## Computed formation energy, band gap, Poisson's ratio and effective electron mass for crystals that contain chlorine

For 10 crystals that contain chlorine, the formation energy, band gap, Poisson's ratio and effective electron mass were calculated with r2SCAN, using the unnamed plane-wave code. The results are given in the following table.

```
crystal	formation energy (eV/atom)	band gap (eV)	Poisson's ratio	electron mass (mₑ)
Ag4Br3Cl (P-43m)	-0.534	1.56	0.4702	0.26
Au2BrCl (I4_1md)	-0.281	2.28	0.4346	0.38
LiAgCl2 (Pmn2_1)	-1.333	2.87	0.4167	0.44
Cu4BrCl3 (P-43m)	-0.519	0.96	0.4136	0.25
Tl2ICl (P4/mmm)	-0.973	2.11	0.3424	0.39
Rb3Mo2Cl9 (P6_3/mmc)	-1.711	1.47	0.2775	3.08
Rb3Cr2Cl9 (P6_3/mmc)	-1.903	2.44	0.2772	2.28
Ba4I2BrClF4 (I4mm)	-3.411	4.97	0.2769	0.52
K4ICl3 (Pm-3m)	-2.086	5.21	0.2694	0.42
Rb3W2Cl9 (P6_3/mmc)	-1.584	1.39	0.2661	7.64
```

Of the crystals in the table, Ag4Br3Cl had the highest Poisson's ratio, at 0.4702, and Rb3W2Cl9 the lowest, at 0.2661. A tendency was apparent for the formation energy to be higher in crystals whose Poisson's ratio was higher. A comparison of Rb3Cr2Cl9 and Rb3W2Cl9 gave a contrary result: Rb3Cr2Cl9 had a higher Poisson's ratio (0.2772, against 0.2661 for Rb3W2Cl9), but its formation energy was lower (-1.903 eV/atom, against -1.584 eV/atom).